**Band gaps for a set of crystals of space group P3m1**

For 8 crystals of space group P3m1, the band gaps were calculated with PBEsol in Quantum ESPRESSO and collected in the table below. All crystal structures came from an earlier relaxation with PBE. The column of mean atomic mass was derived from the chemical formula alone and was not calculated.

| crystal | mean atomic mass (u) | band gap (eV) |
|---|---|---|
| Si2GeC | 35.2 | 0.000 |
| HfSi4C5 | 35.1 | 1.050 |
| TaCr2MoCN3 | 54.4 | 0.000 |
| Al2Ga4As3P3 | 54.2 | 0.743 |
| Nb2WCN2 | 68.3 | 0.000 |
| ZrW3N4 | 87.3 | 0.000 |
| Zn2CdHgS4 | 71.5 | 0.502 |
| BeSiN2 | 16.3 | 2.737 |

Where the band gap was larger, the mean atomic mass was mostly lower. An example that did not follow was Zn2CdHgS4 against Si2GeC. The band gap was 0.502 eV for Zn2CdHgS4 and 0.000 eV for Si2GeC, yet the mean atomic mass of Zn2CdHgS4 (71.5 u) was higher than that of Si2GeC (35.2 u).